Crystals with the half-Heusler structure, calculated minimum optical phonon frequency and lattice parameter a

Calculated values of minimum optical phonon frequency and lattice parameter a are given below for 11 crystals with the half-Heusler structure. All calculations used SevenNet-0 and were run in SevenNet.

```
crystal  min. optical phonon at Γ (cm⁻¹)  a (Å)
NaInO                            −207.07   6.12
CeTeO                            −200.63   6.71
CeSeO                            −138.53   6.28
NaCuO                             −72.47   5.33
KAgO                              −57.97   6.15
PtReSb                             63.36   6.16
AlInHg                             97.06   6.75
HfAgSn                             99.46   6.72
MgCuBi                            116.75   6.46
AlInAu                            118.18   6.39
HfCoSi                            153.43   5.77
```

For minimum optical phonon frequency, the extremes are HfCoSi at 153.43 cm⁻¹ and NaInO at −207.07 cm⁻¹, the former being the highest and the latter the lowest in the table. In this table there is no clear relationship between lattice parameter a and minimum optical phonon frequency. Although the lattice parameter a of CeTeO (6.71 Å) is close to that of HfAgSn (6.72 Å), their minimum optical phonon frequencies differ markedly: −200.63 cm⁻¹ against 99.46 cm⁻¹. Where the table gives a phonon frequency below zero, this is an imaginary frequency, and the structure cannot be regarded as stable in this form.